The table lists the work function and net spin moment per atom of 9 films with (110) faces, calculated with RPBE in SIESTA. Crystal structures come from a prior relaxation with PBE.

| crystal | crystal structure | film | work function (eV) | net moment per atom (μB) |
|---|---|---|---|---|
| NiAu2Pd(110) | P4/mmm | 8.3 Å | 4.77 | 0.197 |
| VCo2Si(110) | Heusler | 4.0 Å | 4.24 | 0.219 |
| Ti2MnCo(110) | P4/mmm | 8.4 Å | 3.72 | 0.289 |
| VPtSi(110) | half-Heusler | 4.1 Å | 4.21 | 0.380 |
| ZrCrRu2(110) | P4/mmm | 6.7 Å | 3.71 | 0.530 |
| CrAu4(110) | I4/m | 13.9 Å | 4.39 | 0.832 |
| MnZnPd2(110) | Pmmm | 4.5 Å | 4.17 | 1.147 |
| Cr3Se4(110) | C2/m | 10.5 Å | 4.82 | 1.429 |
| Fe4Ni3(110) | C2/m | 11.8 Å | 4.12 | 1.817 |

The net spin moment per atom does not follow the work function in any clear way here. The net spin moment per atom ranges from 0.197 μB for NiAu2Pd(110) to 1.817 μB for Fe4Ni3(110).